Below are 19 crystals that contain hydrogen. For each, the table gives Poisson's ratio and heat capacity at 300 K as calculated with PET-OMAD-S in UPET 0.3.1.

```
crystal        structure  Poisson's ratio  isobaric heat capacity at 300 K (J/(K·mol of atoms))
TiH2              I4/mmm           0.4362                                                     9
Ti3NbH8            Pm-3m           0.4694                                                     9
LuTi3H8            Pm-3m           0.3408                                                    10
Hf3TiH8           I4/mmm           0.4334                                                    10
Lu3TiH8            Pm-3m           0.3146                                                    11
MgH2              rutile           0.2613                                                    12
CaH2            fluorite           0.2111                                                    13
SrH2            fluorite           0.2448                                                    14
BaH2            fluorite           0.2422                                                    16
BaH2                Pnma           0.2797                                                    16
SrAl2H2            P-3m1           0.1769                                                    18
KHF2              I4/mcm           0.2873                                                    19
CaAlSiH             P3m1           0.2179                                                    19
BaAlSiH             P3m1           0.2002                                                    19
Sr3Ga3Si2GeH3         R3           0.2106                                                    20
Sr3Ga3SiGe2H3         R3           0.2179                                                    20
Na2HF             P4/mmm           0.1539                                                    20
Na4HF3             Pm-3m           0.1918                                                    22
K2HCl             P4/mmm           0.2414                                                    23
```

A higher heat capacity at 300 K mostly goes with a lower Poisson's ratio in this table. An example that breaks the trend is K2HCl, whose heat capacity at 300 K of 23 J/(K·mol of atoms) is higher than the 18 J/(K·mol of atoms) of SrAl2H2, but whose Poisson's ratio of 0.2414 is higher than the 0.1769 of SrAl2H2. The highest Poisson's ratio is that of Ti3NbH8, at 0.4694. The lowest Poisson's ratio is that of Na2HF, at 0.1539. The mean Poisson's ratio is 0.3989 over the 5 crystals that contain titanium. Over the others it is 0.2241. The series CaH2 0.2111, SrH2 0.2448, BaH2 (fluorite) 0.2422 replaces one element by the next one down its group. The Poisson's ratio goes up at some steps and down at others.